Calculations with GFN1-xTB in tblite 0.8.0 gave the Debye temperature and shear modulus of 15 crystals of 5 elements. The table below shows the results. The mean atomic mass depends only on the formula. The calculations do not affect it.

```
crystal,elastic Debye temperature (K),mean atomic mass (u),shear modulus (GPa)
Al4GaInAs2P4 (C2),341.72,47.2,29.2
Al4Ga4As5PN2 (Cm),346.19,51.3,34.5
Al4GaInAs4P2 (Pmm2),308.55,54.5,27.6
AlGa2InAsP3 (Pm),327.80,56.1,31.8
Al5Ga2InAs6P2 (Pm),308.14,56.3,28.4
Al2Ga2SbAsP2 (P-4),321.74,56.5,30.9
Al2Ga2SbAsP2 (Pm),320.77,56.5,30.6
AlGa3In2AsP5 (Cm),329.88,58.0,33.2
Al3Ga2InAs4P2 (P1),280.02,58.1,24.1
Al3Ga2InAs5P (Cm),284.52,61.7,26.3
Al2Ga4SbAs3P2 (Cm),300.15,61.8,29.2
Al2Ga2SbAs2P (P2),287.16,62.0,26.7
AlGa3InAs3P2 (Cm),302.64,63.8,30.8
AlGa3In2As3P3 (Cm),294.54,65.3,29.6
Al2Ga3InAs5P (Cm),277.08,65.3,26.4
```

Of the crystals in the table, Al4Ga4As5PN2 has the highest Debye temperature, at 346.19 K. Al2Ga3InAs5P has the lowest, at 277.08 K. Crystals with a higher shear modulus mostly have a higher Debye temperature as well. AlGa3In2As3P3 and Al4GaInAs4P2 are an exception. AlGa3In2As3P3 has the higher shear modulus (29.6 GPa against 27.6 GPa). Yet its Debye temperature is lower, at 294.54 K against 308.55 K.